Calculated band gap, effective hole mass and effective electron mass of crystals of space group P6_3mc

This table contains 18 crystals of space group P6_3mc together with their band gap, effective hole mass and effective electron mass. None of the values were taken from elsewhere, since I calculated all of them with PBEsol in VASP 6.6.1.

```
crystal,band gap (eV),hole mass (mₑ),electron mass (mₑ)
CuCSN,1.89,0.7,0.771
AuCSN,0.98,0.6,0.485
MgPbSe2,1.18,0.5,0.662
Zn3CdTe4,1.06,0.2,0.080
LiAlPF,1.66,0.3,0.138
Cd4HgS5,0.57,0.3,0.082
ZrSi2C3,0.58,0.3,0.482
AlGa2As3,0.70,0.1,0.052
AlGa2P3,1.32,0.3,0.329
ZnPbS2,0.60,0.6,0.413
Al2BN3,4.23,0.8,0.498
MgZn2O3,1.29,0.7,0.213
HfSi2C3,0.89,0.5,0.660
KBeSb,0.56,0.3,0.247
CaAlBiO,0.67,0.2,0.153
NaLi2Sb,0.78,0.4,0.340
TiSi2C3,1.09,0.8,0.906
NaTlO,0.85,1.5,0.257
```

When I compared the effective electron mass with the effective hole mass, a larger effective electron mass was most of the time linked to a larger effective hole mass. I noticed at least one case that does not fit. With 0.662 mₑ, the effective electron mass of MgPbSe2 is larger than the 0.257 mₑ of NaTlO, but the effective hole mass of MgPbSe2 is smaller, at 0.5 mₑ against 1.5 mₑ. A further exception in my data is ZrSi2C3 compared with MgZn2O3. Although the effective electron mass of ZrSi2C3 is larger (0.482 mₑ, against 0.213 mₑ for MgZn2O3), its effective hole mass is smaller, at 0.3 mₑ compared with 0.7 mₑ. I also looked at the series TiSi2C3 0.906 mₑ, ZrSi2C3 0.482 mₑ, HfSi2C3 0.660 mₑ. Here a single element is replaced by the next one down its group, but the effective electron mass goes up at some steps and down at others. For the 5 crystals that contain carbon, I got a mean effective electron mass of 0.661 mₑ, compared with 0.266 mₑ for all other crystals in the table.